I calculated the maximum shift of a host atom and defect formation energy of 12 point defects in crystals that contain arsenic with PBEsol, using the unnamed code, and collected the results in the following table.

| crystal | crystal structure | defect | max. shift of a host atom (Å) | defect formation energy (eV) |
|---|---|---|---|---|
| CaMgZn4As4 | P2/m | As-on-Zn antisite (4-fold site), cell of 30 atoms | 0.254 | 1.961 |
| AlGa2SbAs2 | Imm2 | As vacancy (next to 2 Al and 2 Ga), cell of 29 atoms | 0.584 | 3.390 |
| RbCd4As3 | R-3m | Cd-on-As antisite (8-fold site), cell of 32 atoms | 0.075 | 0.777 |
| In2AsP | P-4m2 | In vacancy, cell of 31 atoms | 0.469 | 3.762 |
| In6As5P | Cm | In vacancy (site 5 of 6), cell of 35 atoms | 0.427 | 3.302 |
| Al2AsP | Cm | As vacancy (site 3 of 3), cell of 47 atoms | 0.378 | 3.809 |
| ZrAs | P6_3/mmc | B interstitial, cell of 33 atoms | 0.117 | 2.031 |
| In5Sb2AsP2 | R3m | Sb-on-In antisite (next to 3 P and 1 Sb), cell of 30 atoms | 0.168 | 1.520 |
| ScAs | rock salt | As interstitial, cell of 33 atoms | 0.285 | 4.029 |
| In4SbAsP2 | Pmm2 | P-on-In antisite (next to 1 As, 2 P and 1 Sb), cell of 32 atoms | 0.209 | 1.925 |
| AlIn6As7 | Cm | As vacancy (site 5 of 7), cell of 27 atoms | 0.689 | 2.325 |
| Al3Ga3SbAs5 | P3m1 | As-on-Sb antisite, cell of 48 atoms | 0.162 | -0.575 |

The highest defect formation energy in the table was found for the As interstitial in ScAs, at 4.029 eV, while the lowest defect formation energy was that of the As-on-Sb antisite in Al3Ga3SbAs5, at -0.575 eV. When the crystals were compared, those with a larger maximum shift of a host atom mostly also had a higher defect formation energy. An exception to this was the As vacancy in AlIn6As7: its maximum shift of a host atom (0.689 Å) was larger than that of the As interstitial in ScAs (0.285 Å), but its defect formation energy (2.325 eV) was lower than that of the As interstitial in ScAs (4.029 eV).

All defects were treated as neutral. Their energies referred to atoms exchanged with the pure elements.